Computed density, Young's modulus and transverse speed of sound of crystals of space group C2/m

This table collects calculated density, Young's modulus and transverse speed of sound for 11 crystals of space group C2/m. The calculations used PBEsol and were carried out in the unnamed code.

```json
[
  {"crystal": "Ti6C5", "density (g/cm³)": 4.8, "Young's modulus (GPa)": 410, "transverse speed of sound (km/s)": 6.0},
  {"crystal": "Nb3WO8", "density (g/cm³)": 7.1, "Young's modulus (GPa)": 294, "transverse speed of sound (km/s)": 4.0},
  {"crystal": "GeSn3O8", "density (g/cm³)": 6.7, "Young's modulus (GPa)": 248, "transverse speed of sound (km/s)": 3.8},
  {"crystal": "Y2C3N6", "density (g/cm³)": 3.6, "Young's modulus (GPa)": 119, "transverse speed of sound (km/s)": 3.5},
  {"crystal": "AlWSe4", "density (g/cm³)": 7.0, "Young's modulus (GPa)": 96, "transverse speed of sound (km/s)": 2.3},
  {"crystal": "YS2", "density (g/cm³)": 3.8, "Young's modulus (GPa)": 80, "transverse speed of sound (km/s)": 2.8},
  {"crystal": "CdPbS2", "density (g/cm³)": 7.0, "Young's modulus (GPa)": 75, "transverse speed of sound (km/s)": 2.0},
  {"crystal": "Cs3La2LuS6", "density (g/cm³)": 4.8, "Young's modulus (GPa)": 59, "transverse speed of sound (km/s)": 2.2},
  {"crystal": "Ba2Ag2O3", "density (g/cm³)": 5.8, "Young's modulus (GPa)": 47, "transverse speed of sound (km/s)": 1.7},
  {"crystal": "Na2Ag7P3", "density (g/cm³)": 4.3, "Young's modulus (GPa)": 26, "transverse speed of sound (km/s)": 1.5},
  {"crystal": "InCu7O4", "density (g/cm³)": 6.2, "Young's modulus (GPa)": 21, "transverse speed of sound (km/s)": 1.1}
]
```

- The largest and smallest values of density are found for Nb3WO8 (7.1 g/cm³) and Y2C3N6 (3.6 g/cm³) respectively.
- The Young's modulus and the density show no clear relation in this table.
- Crystals that contain oxygen, 4 in total, average 6.5 g/cm³ in density, compared with 5.0 g/cm³ for the remaining ones.